### Computed minimum direct gaps for crystals of two elements

For 8 crystals of two elements, we calculate the minimum direct gaps with HSE06, running the calculations in the unnamed code, and collect the results in the table below. The structures come from an earlier relaxation with PBE+D3(BJ). One column, the mean atomic mass, stands apart: the formula determines it, not the calculations.

| crystal | structure | minimum direct gap (eV) | mean atomic mass (u) |
|---|---|---|---|
| CrO3 | Ama2 | 3.4 | 25.0 |
| NbCl5 | P2_1/c | 3.3 | 45.0 |
| SiSe2 | Ibam | 2.7 | 62.0 |
| SnS2 | CdI2 type | 2.6 | 60.9 |
| WS2 | P6_3/mmc | 2.3 | 82.7 |
| MoSe2 | P6_3/mmc | 2.0 | 84.6 |
| Te3O4 | Pmmm | 0.8 | 63.8 |
| WSe3 | P4/ncc | 0.8 | 105.2 |

Crystals with a larger minimum direct gap mostly have a lower mean atomic mass. The trend does not hold for MoSe2 and Te3O4. The minimum direct gap of MoSe2 (2.0 eV) exceeds that of Te3O4 (0.8 eV), while the mean atomic mass of MoSe2 (84.6 u) is higher than the 63.8 u of Te3O4.